Computed mean nearest-neighbour distance, maximum zone-centre phonon frequency without LO shift, minimum direct gap and minimum optical phonon frequency of selected crystals that contain hydrogen

For this report I calculated the mean nearest-neighbour distance, maximum zone-centre phonon frequency without LO shift, minimum direct gap and minimum optical phonon frequency of 7 crystals that contain hydrogen, using PBE in VASP 6.6.1, and the results are gathered in the table below.

| crystal | structure | mean nearest-neighbour distance (Å) | max. phonon at Γ, no LO shift (cm⁻¹) | minimum direct gap (eV) | min. optical phonon at Γ (cm⁻¹) |
|---|---|---|---|---|---|
| BaTiTe2H2 | Pmm2 | 2.355 | 1289.68 | 0.3 | 48 |
| Ba2H3Se6N | P-62m | 1.931 | 2264.98 | 0.6 | -52 |
| Li2PdH4 | I4/mmm | 1.810 | 1885.86 | 2.1 | 204 |
| RbNaH2O2 | Pm | 1.507 | 3741.40 | 2.5 | 71 |
| TaNbH2O6 | R3 | 1.561 | 1264.12 | 3.0 | -1472 |
| CsRb3H2Br2 | I4/mmm | 3.378 | 373.22 | 3.0 | -57 |
| KNaHI | P4mm | 2.656 | 756.48 | 3.7 | 38 |

The mean nearest-neighbour distance ranges from 1.507 Å for RbNaH2O2 up to 3.378 Å for CsRb3H2Br2. On the whole, crystals with a larger mean nearest-neighbour distance have a lower maximum zone-centre phonon frequency without LO shift, although the pattern is not perfect. Ba2H3Se6N and TaNbH2O6 are a case where the tendency fails, since Ba2H3Se6N has the larger mean nearest-neighbour distance (1.931 Å compared with 1.561 Å) but a maximum zone-centre phonon frequency without LO shift that is higher (2264.98 cm⁻¹ compared with 1264.12 cm⁻¹). Negative values in this table should be read as imaginary phonon frequencies. Where one appears, the structure is not stable in the form considered.